This table summarises the maximum shift of a host atom and outward shift of the neighbours of 7 point defects in crystals that contain molybdenum. The values are not measured but were calculated with rev-vdW-DF2 in VASP.

| crystal | crystal structure | defect | max. shift of a host atom (Å) | mean outward shift of neighbours (Å) |
|---|---|---|---|---|
| WMoSe3S | P3m1 | Mo-on-W antisite, cell of 24 atoms | 0.01 | -0.003 |
| MoTe2 | P6_3/mmc | Mo vacancy, +1% biaxial strain in the (0001) plane, cell of 23 atoms | 0.07 | -0.058 |
| Mo4TeSe4S3 | P3m1 | Se-on-Mo antisite (site 3 of 4), cell of 36 atoms | 0.22 | 0.150 |
| Ti2Mo2Se7S | P3m1 | Ti vacancy (site 1 of 2), cell of 35 atoms | 1.15 | 0.445 |
| NbW2MoSe8 | Pmm2 | Se vacancy (next to 1 Mo and 2 W), cell of 23 atoms | 0.07 | -0.048 |
| TaMoTe4 | P-6m2 | Ta vacancy, cell of 23 atoms | 0.12 | 0.020 |
| Mo2Se3S | Imm2 | Mo vacancy (next to 4 S and 2 Se), cell of 23 atoms | 0.07 | 0.004 |

The table shows a broad tendency for the outward shift of the neighbours to follow the maximum shift of a host atom: where the maximum shift of a host atom is larger, the outward shift of the neighbours is usually larger too. The Mo vacancy in MoTe2 departs from this trend. Its maximum shift of a host atom is larger than that of the Mo-on-W antisite in WMoSe3S (0.07 Å against 0.01 Å), yet its outward shift of the neighbours is smaller (-0.058 Å against -0.003 Å). Within this set, the largest outward shift of the neighbours belongs to the Ti vacancy in Ti2Mo2Se7S (0.445 Å), while the smallest outward shift of the neighbours is found for the Mo vacancy in MoTe2 (-0.058 Å).